### Densities of states near the Fermi level for a set of crystals that contain zirconium

For 17 crystals that contain zirconium, the table gives the densities of states near the Fermi level. These are calculated values, obtained with SCAN in VASP. Be aware that the structures were not relaxed with the same method. The relaxation was done earlier with PBE. The mean atomic mass is not a calculated result. It follows directly from the chemical formula.

| crystal | structure | DOS within 0.2 eV of the Fermi level (states/eV per atom) | mean atomic mass (u) |
|---|---|---|---|
| ZrIr2 | cubic Laves | 0.91 | 158.6 |
| BaSrZr2Te6 | P-6m2 | 0.37 | 117.3 |
| ZrHf3N4 | R-3m | 0.30 | 85.3 |
| Zr2Hf3N5 | R-3m | 0.32 | 78.8 |
| ZrWN2 | P-3m1 | 0.26 | 75.8 |
| ZrHfN2 | P4/nmm | 0.30 | 74.4 |
| ZrHfC2 | R-3m | 0.13 | 73.4 |
| ZrNbPb2O6 | I4mm | 0.40 | 69.5 |
| ZrBrCl | P4/nmm | 1.56 | 68.9 |
| ZrHfSnS6 | P3m1 | 0.36 | 64.5 |
| Zr4HfN5 | I4/m | 0.34 | 61.3 |
| Zr3NbSi4 | Pmmm | 0.45 | 59.9 |
| ZrNb2CN2 | Immm | 0.36 | 52.8 |
| Zr2Si3Ge3C2 | R3m | 0.57 | 50.9 |
| Sr2ZrNbO6 | I4/m | 0.25 | 45.5 |
| ZrAlN2 | P-3m1 | 0.24 | 36.6 |
| ZrTi3N4 | R-3m | 0.40 | 36.4 |

Of all entries, ZrBrCl has the highest density of states near the Fermi level (1.56 states/eV per atom) and ZrHfC2 has the lowest density of states near the Fermi level (0.13 states/eV per atom). The mean atomic mass does not appear to depend in any clear way on the density of states near the Fermi level for these crystals.